Summary of band gaps for crystals of space group I-42m

The following table summarises band gaps for 14 crystals of space group I-42m. The values were computed in VASP at the TPSS level. All calculations were performed on structures relaxed with PBEsol. Mean atomic masses were determined from the formulae and are not outputs of the calculations.

```
crystal     band gap (eV)  mean atomic mass (u)
LaLuAl2O6           3.913                 46.38
LaYAl2O6            3.724                 37.78
BaSrZr2O6           3.696                 50.34
LaScAl2O6           3.189                 33.38
LaAl2BiO6           2.636                 49.78
AlGa2InP4           1.653                 50.64
In2CdSe4            0.895                 93.99
AlGa2InAs4          0.695                 72.62
Ag2HgSnSe4          0.000                106.37
Cu2HgSnSe4          0.000                 95.28
BeHg3O4             0.000                 84.35
Au2HgSnSe4          0.000                128.64
SiGe5Sn2            0.000                 78.58
CoCu2SiS4           0.000                 42.79
```

A similar mean atomic mass does not imply a similar band gap: BaSrZr2O6 and AlGa2InP4, with 50.34 u and 50.64 u, have a band gap of 3.696 eV and 1.653 eV, respectively. Crystals with a higher mean atomic mass tend to have a smaller band gap, though not without exceptions. One departure from this is found for In2CdSe4 compared with CoCu2SiS4. The mean atomic mass is higher for In2CdSe4 (93.99 u against 42.79 u), but the band gap is larger (0.895 eV against 0.000 eV). Likewise, the tendency is not followed by LaLuAl2O6 and LaScAl2O6. A higher mean atomic mass is found for LaLuAl2O6 than for LaScAl2O6 (46.38 u and 33.38 u, respectively), while the band gap of LaLuAl2O6, at 3.913 eV, is larger than that of LaScAl2O6, at 3.189 eV.